Calculations with vdW-DF-cx in SIESTA 5.4.2 gave the band gap and effective electron mass of 6 crystals that contain arsenic, which are listed in the table. The crystal structures had been relaxed with PBEsol before these calculations. The mean atomic mass in the table was not a calculated result but followed from the formula.

```
crystal      structure  band gap (eV)  electron mass (mₑ)  mean atomic mass (u)
AlIn4As3P2       I-4m2           0.50                0.04                 77.30
CaAsCN             R3m           1.23                1.40                 35.25
Al2AsP             R3m           1.35                0.32                 39.96
Al2AsP          Pmn2_1           1.63                0.32                 39.96
BAsO4              I-4           4.34                0.87                 24.95
Al2Ga2SbAs3         Pm           0.70                0.08                 67.49
```

CaAsCN had the largest effective electron mass, at 1.40 mₑ, and AlIn4As3P2 the smallest, at 0.04 mₑ. The effective electron mass mostly fell as the mean atomic mass rose across the table. CaAsCN and BAsO4 went against this tendency. CaAsCN had the higher mean atomic mass (35.25 u against 24.95 u), yet its effective electron mass (1.40 mₑ) was larger than that of BAsO4 (0.87 mₑ). The 3 crystals that contain phosphorus had a mean effective electron mass of 0.23 mₑ. The others had a mean of 0.78 mₑ.